# Crystals of space group I-4m2: computed mean nearest-neighbour distance and longitudinal speed of sound

This entry collects mean nearest-neighbour distance and longitudinal speed of sound of 7 crystals of space group I-4m2, each obtained with r2SCAN+rVV10 in VASP 6.6.1.

| crystal | mean nearest-neighbour distance (Å) | longitudinal speed of sound (km/s) |
|---|---|---|
| Al3SbAs2 | 2.50 | 5.593 |
| Ga3As2P | 2.41 | 5.423 |
| Al3As2P | 2.41 | 6.625 |
| ZrSiO4 | 1.83 | 8.149 |
| ZrHfO4 | 2.06 | 6.207 |
| In3As2P | 2.60 | 4.411 |
| ZrGeO4 | 1.93 | 7.384 |

Where the longitudinal speed of sound is higher, the mean nearest-neighbour distance is mostly smaller. Al3SbAs2 and Ga3As2P go against this tendency: Al3SbAs2 has the higher longitudinal speed of sound (5.593 km/s against 5.423 km/s), yet its mean nearest-neighbour distance is larger (2.50 Å against 2.41 Å). The longitudinal speed of sound decreases steadily through Al3As2P 6.625 km/s, Ga3As2P 5.423 km/s, In3As2P 4.411 km/s, where a single element descends its group. The longitudinal speeds of sound span 4.411 km/s (In3As2P) to 8.149 km/s (ZrSiO4).